### Table of calculated gap between filled and empty levels and maximum atomic spin moment for nitrogen vacancies

For 10 nitrogen vacancies, the gap between filled and empty levels and maximum atomic spin moment given in the table were obtained from r2SCAN calculations performed with the unnamed plane-wave code. The crystal structures used in these calculations had previously been relaxed at the PBE level.

```
crystal	crystal structure	defect	gap between filled and empty levels (eV)	max. spin moment of an atom (μB)
Ge3N4	P6_3/m	N vacancy (site 1 of 2), cell of 41 atoms	0.0	0.1
Y2Al2GaInN6	P1	N vacancy (site 1 of 6), cell of 35 atoms	0.5	0.1
Y2Sc3InN6	Pm	N vacancy (site 6 of 6), cell of 35 atoms	0.1	0.1
Al3Ga2InN6	P1	N vacancy (site 4 of 6), cell of 35 atoms	0.1	0.1
Y2AlGa2InN6	P1	N vacancy (site 4 of 6), cell of 35 atoms	0.4	0.1
TaAlN2O	Cc	N vacancy (next to 1 Al and 2 Ta), cell of 39 atoms	0.6	0.1
Zn2GeSnN4	Pc	N vacancy (site 4 of 4), cell of 31 atoms	0.0	0.1
Si9Ge3N16	P1	N vacancy (site 3 of 16), cell of 27 atoms	0.9	0.1
Ti2N2O	Cmc2_1	N vacancy, cell of 29 atoms	0.3	0.1
ZrTiN2O	Cc	N vacancy (site 1 of 2), cell of 29 atoms	0.1	0.3
```

Comparing the gap between filled and empty levels with the maximum atomic spin moment, we find no clear trend in this table.